# Calculated density and mean nearest-neighbour distance of crystals that contain magnesium

The table below gives density and mean nearest-neighbour distance for 12 crystals that contain magnesium, calculated with PET-OMAD-S using UPET.

| crystal | structure | density (g/cm³) | mean nearest-neighbour distance (Å) |
|---|---|---|---|
| MgZnSn | half-Heusler | 5.426 | 2.7462 |
| LuMg6Sc | P-6m2 | 3.314 | 3.1583 |
| Mg2Ag | P6_3/mmc | 4.291 | 2.8495 |
| Mg5CdTe3S3 | P3m1 | 3.559 | 2.5546 |
| MgPbS2 | P4/mmm | 5.526 | 2.8095 |
| Mg2ZnS3 | I-4m2 | 2.719 | 2.3894 |
| MgTl | CsCl type | 8.069 | 3.1267 |
| MgZnO2 | P4/mmm | 5.290 | 2.1156 |
| Mg2AgAuSb2 | P-4m2 | 7.337 | 2.7764 |
| MgPbSe2 | P4/mmm | 6.465 | 2.9231 |
| MgZn2CdO4 | P3m1 | 5.365 | 1.9877 |
| Mg2Sb | antifluorite | 3.475 | 2.9789 |

Within this set, there is no clear link between density and mean nearest-neighbour distance.